For 9 films with (001) faces, the electron affinity and minimum direct gap below were calculated with optB88-vdW in SIESTA. All crystal structures had first been relaxed with PBE.

```
crystal      crystal structure                     film  electron affinity (eV)  minimum direct gap (eV)
ScN(001)             rock salt                    4.5 Å                   2.778                     0.55
ZnSnO3(001)               C2/m                   18.0 Å                   6.553                     1.24
HfTiO4(001)               C2/m                   19.5 Å                   5.396                     2.96
ZrGeO4(001)             I4_1/a                    5.3 Å                   4.057                     3.41
KNa2I3(001)                  –  11 Å, Na at the surface                   2.516                     3.48
KI(001)                      –   11 Å, K at the surface                   1.415                     4.11
Rb2KI3(001)                  –  11 Å, Rb at the surface                   1.156                     4.14
Cs2KI3(001)                  –  11 Å, Cs at the surface                   0.544                     4.26
BaWO4(001)              I4_1/a                   12.9 Å                   2.389                     4.40
```

BaWO4(001) has the largest minimum direct gap in the table, 4.40 eV. ScN(001) has the smallest minimum direct gap, 0.55 eV. Crystals with a larger electron affinity mostly have a smaller minimum direct gap.

Compare HfTiO4(001) and ScN(001): HfTiO4(001) has the larger electron affinity (5.396 eV, 2.778 eV), but the larger minimum direct gap (2.96 eV, 0.55 eV). Another exception follows from BaWO4(001) and Rb2KI3(001). Although BaWO4(001) has a larger electron affinity (2.389 eV, against 1.156 eV for Rb2KI3(001)), its minimum direct gap is larger: 4.40 eV against 4.14 eV.